The table below lists minimum direct gap, mean nearest-neighbour distance, formation energy and density for 9 crystals of three elements, calculated with PBE in SIESTA.

| crystal | minimum direct gap (eV) | mean nearest-neighbour distance (Å) | formation energy (eV/atom) | density (g/cm³) |
|---|---|---|---|---|
| K2SnCl6 (Fm-3m) | 2.035 | 2.729 | -1.713 | 2.65 |
| ScAlN2 (Pmmn) | 0.916 | 2.096 | -1.727 | 4.11 |
| Ga4As3P (I-42m) | 0.398 | 2.448 | -0.373 | 4.74 |
| KMoS2 (P-1) | 0.853 | 2.578 | -0.981 | 4.13 |
| Zn4CdSe5 (I-4m2) | 1.129 | 2.498 | -0.636 | 5.21 |
| LiNbO3 (P4/mbm) | 1.997 | 2.067 | -2.541 | 4.24 |
| SrZn3O4 (R-3m) | 1.678 | 2.240 | -1.772 | 6.22 |
| Mg2ZnO3 (P-3m1) | 2.966 | 2.138 | -2.331 | 4.53 |
| ScTaO4 (P2/c) | 3.981 | 1.966 | -3.245 | 6.73 |

ScTaO4 has the largest minimum direct gap here, at 3.981 eV, and Ga4As3P the smallest, at 0.398 eV. On the whole, the minimum direct gap falls as the formation energy rises: where the formation energy is higher, the minimum direct gap is mostly smaller. K2SnCl6 and SrZn3O4 go against this tendency. K2SnCl6 has the higher formation energy (-1.713 eV/atom against -1.772 eV/atom), yet its minimum direct gap is larger (2.035 eV against 1.678 eV). For the 4 entries that contain oxygen, the mean minimum direct gap is 2.655 eV. The remaining entries give 1.066 eV.